What follows is a table of Debye temperature, Young's modulus, lattice parameter b and longitudinal speed of sound for 8 crystals of space group Pm, computed with VASP at the LDA level.

```
crystal       elastic Debye temperature (K)  Young's modulus (GPa)  b (Å)  longitudinal speed of sound (km/s)
TaSbO5                                  452                    186  3.813                                 6.5
Cd4TeSe2S                               187                     45  4.290                                 3.7
PdPt3Si4                                356                    206  3.571                                 5.1
Al2In2SbAs3                             281                     81  4.187                                 4.6
AlGaIn2SbAs3                            269                     79  4.177                                 4.4
Ba4I5Cl3                                160                     33  4.955                                 3.0
Si5GeSn2                                368                    103  4.026                                 5.6
AlGaIn2N4                               512                    209  3.290                                 6.7
```

Among the crystals listed, the highest Debye temperature belongs to AlGaIn2N4 (512 K) and the lowest Debye temperature to Ba4I5Cl3 (160 K). Every crystal holds the same rank by longitudinal speed of sound as it does by Debye temperature.